**Properties of elemental crystals: Fermi velocity and degree of spin polarisation near the Fermi level**

Listed here are 7 elemental crystals with their Fermi velocity and degree of spin polarisation near the Fermi level. The values were calculated with WC, using FLEUR MaX-R8.1. The calculations start from structures relaxed beforehand with PBE.

```
crystal  structure  mean Fermi velocity (×10⁵ m/s)  degree of spin polarisation (%)
Tm             hcp                           0.315                            90.44
Ni             hcp                           2.099                            83.29
Fe             bcc                           4.034                            46.54
Sm            R-3m                           0.608                            84.88
Co             fcc                           3.682                            73.54
Co             bcc                           3.178                            80.22
Ni             bcc                           2.588                            67.51
```

There is a general tendency for the Fermi velocity to be lower in crystals with a higher degree of spin polarisation near the Fermi level. Compared with Ni (bcc), Co (fcc) has the higher degree of spin polarisation near the Fermi level (73.54 % against 67.51 %) and yet the higher Fermi velocity (3.682 ×10⁵ m/s against 2.588 ×10⁵ m/s).